# Computed density of states near the Fermi level, maximum atomic spin moment and substitution energy of manganese-doped crystals

The table below lists density of states near the Fermi level, maximum atomic spin moment and substitution energy for 8 manganese-doped crystals. These are calculated values, obtained with PBEsol using VASP.

| crystal | crystal structure | defect | DOS within 0.4 eV of the Fermi level (states/eV per atom) | max. spin moment of an atom (μB) | substitution energy (eV) |
|---|---|---|---|---|---|
| HfMoN2 | P-6m2 | Mn-doped, cell of 36 atoms | 0.48 | 3.86 | −0.236 |
| GeSn | R-3m | Mn-doped, cell of 28 atoms | 0.20 | 3.25 | 1.007 |
| Al | hcp | Mn-doped, cell of 48 atoms | 0.42 | 2.54 | −0.143 |
| Co | hcp | Mn-doped, cell of 36 atoms | 1.07 | 2.40 | 0.585 |
| BaCr2As2 | I4/mmm | Mn-doped, cell of 25 atoms | 0.88 | 2.35 | −0.445 |
| CoRh | Amm2 | Mn-doped, −1.2% biaxial strain in the (10-10) plane, cell of 32 atoms | 1.31 | 1.99 | −0.032 |
| TaCo3 | Cu3Au type | Mn-doped, cell of 32 atoms | 1.08 | 1.50 | 0.452 |
| CoSbS | Pmn2_1 | Mn-doped, cell of 24 atoms | 0.34 | 1.43 | 0.407 |

The substitution energy is highest for Mn-doped GeSn, with 1.007 eV, and lowest for Mn-doped BaCr2As2, with −0.445 eV. For these crystals, knowing the substitution energy does not help much in guessing the density of states near the Fermi level. All defects here are neutral. Their energies refer to atoms exchanged with the pure elements.